Density and volume per atom, computed for crystals of space group Cm

Listed here are 15 crystals of space group Cm with their density and volume per atom. The values come from calculations with PBEsol, run in Quantum ESPRESSO 7.5. Being fixed by the formula, the mean atomic mass is listed for reference and was not calculated.

```
crystal      mean atomic mass (u)  density (g/cm³)  volume per atom (Å³)
Al2B2PN3                    18.57            2.752                  11.2
Sc3AlO6                     25.78            3.565                  12.0
Mg3Zn2CdO6                  34.34            4.561                  12.5
Y3Sc2InN6                   46.29            5.926                  13.0
Sc2HfGeO7                   41.18            5.107                  13.4
Co2NiPt5Si8                 86.04           10.543                  13.6
AlGa5P3N3                   42.55            4.680                  15.1
In3Cu5O4                    60.52            6.522                  15.4
Zr2Hf4P5C                   88.61            8.798                  16.7
AlGa3SbPN2                  52.11            5.026                  17.2
InBAs2                      68.87            5.614                  20.4
AlInBAs3                    62.90            5.002                  20.9
Ge6Te2Se3S                  80.00            5.777                  23.0
Si5GeSn2                    56.31            3.977                  23.5
In4SbP2N                    82.12            5.595                  24.4
```

Co2NiPt5Si8 shows the highest density in the table (10.543 g/cm³), while Al2B2PN3 shows the lowest (2.752 g/cm³). Crystals with a higher mean atomic mass tend to have a higher density as well. Compared with Y3Sc2InN6, AlInBAs3 has a higher mean atomic mass, 62.90 u against 46.29 u. Even so, its density of 5.002 g/cm³ is lower than that of Y3Sc2InN6, 5.926 g/cm³. The lower density of AlInBAs3 compared with Y3Sc2InN6, despite its heavier atoms, comes from the volume per atom, which is 20.9 Å³ for AlInBAs3 and 13.0 Å³ for Y3Sc2InN6. Since density is the mean atomic mass divided by this volume, the volume difference decides the result. Also at odds with the tendency is Si5GeSn2 relative to Sc2HfGeO7. Its mean atomic mass (56.31 u) is higher than that of Sc2HfGeO7 (41.18 u), and still its density (3.977 g/cm³) is lower than the value for Sc2HfGeO7 (5.107 g/cm³). Volumes per atom of 23.5 Å³ for Si5GeSn2 and 13.4 Å³ for Sc2HfGeO7 explain the order. The atoms of Si5GeSn2 are heavier, yet they take up more room by a greater factor, so Si5GeSn2 is the less dense crystal. The 5 crystals that contain aluminium have a mean density of 4.205 g/cm³. The others average 6.242 g/cm³.